Calculated volume per atom, minimum direct gap and formation energy of crystals that contain tin

The table below lists the volume per atom, minimum direct gap and formation energy of 20 crystals that contain tin, all calculated with r2SCAN+D3(BJ) in VASP.

| crystal | structure | volume per atom (Å³) | minimum direct gap (eV) | formation energy (eV/atom) |
|---|---|---|---|---|
| GeSnBi4Te8 | Cm | 33.460 | 0.273 | -0.22 |
| SnF4 | I4/mmm | 12.772 | 4.262 | -2.64 |
| TiSnS4 | P-6m2 | 20.970 | 0.692 | -0.80 |
| TiSnS4 | P3m1 | 21.264 | 0.834 | -1.05 |
| PtSnSe3S | Pm | 22.816 | 1.022 | -0.47 |
| BaSnF4 | P4/nmm | 16.805 | 3.942 | -3.38 |
| MgZnSn2O4 | P4mm | 14.329 | 1.707 | -1.70 |
| Pt3SnSe8 | C2/m | 22.692 | 0.707 | -0.46 |
| SnS2 | Fd-3m | 23.106 | 1.594 | -0.58 |
| CdSnO2 | P4mm | 16.694 | 1.228 | -1.15 |
| ZnSn2O3 | Cmm2 | 16.947 | 1.564 | -1.33 |
| SnO2 | CdI2 type | 13.282 | 2.587 | -1.71 |
| SnBiPS6 | R3 | 21.813 | 1.024 | -0.27 |
| SnS2 | I-42d | 27.090 | 2.238 | -0.48 |
| GeSnSe4 | P2/m | 24.569 | 0.537 | -0.29 |
| TiSn2S6 | C2/m | 21.857 | 0.936 | -0.86 |
| ZrTi2Sn2Se10 | C2/m | 24.614 | 0.414 | -0.98 |
| HfSn3S8 | C2/m | 22.907 | 1.449 | -0.88 |
| SnC | P6_3/mmc | 22.814 | 1.305 | 1.28 |
| SnCl4 | P2/c | 26.562 | 2.924 | -1.14 |

In most cases a higher formation energy goes with a larger volume per atom. SnBiPS6 goes against this. Its formation energy is higher than that of SnCl4 (-0.27 eV/atom against -1.14 eV/atom), yet its volume per atom is smaller (21.813 Å³ against 26.562 Å³). With nearly equal formation energy, -1.15 eV/atom for CdSnO2 and -1.14 eV/atom for SnCl4, the two crystals still have a clearly different volume per atom, 16.694 Å³ and 26.562 Å³.

Whether each of these crystals can be made is not something this type of calculation can show, and some of them exist only on paper.